Table of lattice parameter c, basal-plane product of resistivity and mean free path and Fermi velocity for crystals of space group R3m

This table contains 9 crystals of space group R3m. Their lattice parameter c, basal-plane product of resistivity and mean free path and Fermi velocity were computed with PBEsol in GPAW.

```
crystal,c (Å),basal-plane product of resistivity and mean free path (×10⁻¹⁶ Ω m²),mean Fermi velocity (×10⁵ m/s)
TiWC,14.353,13.48,2.679
V2GeC,18.432,9.96,3.140
TaVC2,16.022,10.35,3.369
Ti2CN,15.930,12.48,4.042
TaGeC2,17.008,18.88,4.449
NbWC,14.694,7.97,5.055
TaWC,14.682,9.16,5.141
Ta2GaC,20.492,9.37,5.422
TaNbCN,15.340,6.79,7.777
```

A general tendency is observed for the basal-plane product of resistivity and mean free path to fall as the Fermi velocity rises. An exception is formed by TaGeC2 and V2GeC: TaGeC2 has the higher Fermi velocity (4.449 ×10⁵ m/s against 3.140 ×10⁵ m/s), yet its basal-plane product of resistivity and mean free path is larger (18.88 ×10⁻¹⁶ Ω m² against 9.96 ×10⁻¹⁶ Ω m²). The largest basal-plane product of resistivity and mean free path in the table is found for TaGeC2 (18.88 ×10⁻¹⁶ Ω m²), the smallest for TaNbCN (6.79 ×10⁻¹⁶ Ω m²).